# Results for point defects in crystals that contain oxygen: maximum atomic spin moment and maximum gap near the Fermi level

Listed in the table are the maximum atomic spin moment and maximum gap near the Fermi level of 16 point defects in crystals that contain oxygen, computed with PBE using the Quantum ESPRESSO code.

\begin{tabular}{lrrrr}
\hline
crystal & crystal structure & defect & max. spin moment of an atom (μB) & max. gap near the Fermi level (eV) \\
\hline
Mg7ZnO8 & P2/m & Mg vacancy (site 2 of 5), cell of 31 atoms & 0.271 & 3.587 \\
MgZnW2O8 & P2 & Nb-doped, cell of 24 atoms & 0.118 & 3.049 \\
NaLiO & P6\_3/mmc & Na vacancy, cell of 23 atoms & 0.184 & 2.966 \\
Hf2GeO6 & C222 & 4.17\% N & 0.610 & 2.624 \\
MgO2 & Pa-3 & 12.5\% Cl & 0.432 & 2.333 \\
Mg4SiGeO8 & P3m1 & 25\% Ag & 0.436 & 2.253 \\
SrZrO3 & cubic perovskite & 16.7\% N & 0.590 & 2.014 \\
CaPtB2O6 & R-3 & Sb-doped, cell of 40 atoms & 0.141 & 1.987 \\
Ga2O3 & C2/m & Ga vacancy (4-fold site), cell of 29 atoms & 0.664 & 1.738 \\
AlAgO2 & R-3m & Mg-doped, cell of 28 atoms & 0.073 & 1.574 \\
TaNbO5 & Pmc2\_1 & 10\% N & 0.617 & 1.223 \\
AlBi3O6 & R3 & Sn-doped, cell of 30 atoms & 0.074 & 1.088 \\
TiMnO3 & R-3 & Mn vacancy, cell of 39 atoms & 3.943 & 0.877 \\
MgZnO2 & Pmn2\_1 & Ni-doped, cell of 32 atoms & 1.501 & 0.588 \\
CaPtO3 & Cmcm & Pt vacancy, cell of 29 atoms & 0.243 & 0.571 \\
MgCdSn2O6 & R3 & Ag-doped, cell of 40 atoms & 0.404 & 0.548 \\
\hline
\end{tabular}

In this table the maximum gap near the Fermi level and the maximum atomic spin moment show no clear relation to each other. The Mn vacancy in TiMnO3 stands out with the largest maximum atomic spin moment in the table (3.943 μB), while the smallest maximum atomic spin moment belongs to Mg-doped AlAgO2 (0.073 μB).